### Crystals that contain lead: density of states near the Fermi level and maximum atomic spin moment

Calculated values of density of states near the Fermi level and maximum atomic spin moment are reported here for 13 crystals that contain lead. All calculations used r2SCAN as implemented in VASP 6.6.1. Prior to these calculations, all structures had been relaxed with PBEsol.

```
crystal	structure	DOS within 0.2 eV of the Fermi level (states/eV per atom)	max. spin moment of an atom (μB)
TaFePb2O6	P4/mmm	0.097	4.03
Mn4PbTe4Se	R3m	0.148	4.49
CaFePb2O4	Pmmm	0.157	3.42
ZrRuPb2O6	P4/mmm	0.231	1.43
RuPbO3	cubic perovskite	0.270	1.52
HfRuPb2O6	I4mm	0.272	1.43
V2SnPbO6	Fm-3m	0.307	1.06
TaFeSi2Pb2	C2/m	0.465	2.82
FeGePb	Ima2	0.475	2.42
MnCo3Si3Pb	R3	0.555	2.40
VPb3	Pm-3n	0.613	2.84
CdFePtPb	P4mm	0.702	2.97
Mn3GaCo3Pb	P4mm	0.737	3.48
```

Of all entries, Mn4PbTe4Se shows the largest maximum atomic spin moment (4.49 μB) and V2SnPbO6 the smallest (1.06 μB). In this table, density of states near the Fermi level and maximum atomic spin moment appear unrelated. Averaged over the 3 entries that contain ruthenium, the maximum atomic spin moment is 1.46 μB, compared with 2.99 μB for the rest.